# Calculated Young's modulus, volume per atom and bulk modulus for crystals of three elements

This table covers 14 crystals of three elements. Its columns give the Young's modulus, volume per atom and bulk modulus. The numbers come from MACE-MPA-0 calculations run in MACE 0.3.16.

| crystal | Young's modulus (GPa) | volume per atom (Å³) | bulk modulus (GPa) |
|---|---|---|---|
| Fe3Bi3S8 (R-3m) | 64 | 22.1 | 52 |
| Fe3MoGe4 (R3) | 160 | 13.6 | 111 |
| Fe5Pt2Ru (Cmmm) | 189 | 13.3 | 188 |
| BaSnO3 (R-3) | 87 | 16.9 | 84 |
| AlNi2Si (P4/mmm) | 122 | 11.5 | 181 |
| Mg2BeO3 (Imm2) | 168 | 10.4 | 136 |
| ZnAl4Ni (I422) | 111 | 15.0 | 108 |
| LuZrN2 (R-3m) | 387 | 12.6 | 213 |
| Hf3GeO8 (P2/m) | 255 | 12.0 | 200 |
| ZrHf3O8 (C222) | 117 | 14.4 | 162 |
| NiCuRu (I4mm) | 215 | 12.3 | 193 |
| Li6FePb2 (P-62m) | 24 | 19.5 | 25 |
| TiTaSi2 (P2_1/m) | 238 | 15.0 | 171 |
| Mn3Cu3Sn2 (P-6m2) | 95 | 15.0 | 73 |

- The volume per atom is largest for Fe3Bi3S8. Its value is 22.1 Å³. The volume per atom is smallest for Mg2BeO3. Its value is 10.4 Å³.
- Now compare the bulk modulus with the volume per atom. Crystals with a higher bulk modulus mostly have a smaller volume per atom. This is a tendency, not a strict rule.
- Here is one exception. The bulk modulus of Fe5Pt2Ru is 188 GPa, and that of Mg2BeO3 is 136 GPa. So Fe5Pt2Ru has the higher bulk modulus. But the volume per atom of Fe5Pt2Ru is larger: 13.3 Å³, compared with 10.4 Å³ for Mg2BeO3.
- The table contains 4 crystals that contain iron. For these, the mean volume per atom comes to 17.1 Å³. For all others it comes to 13.5 Å³.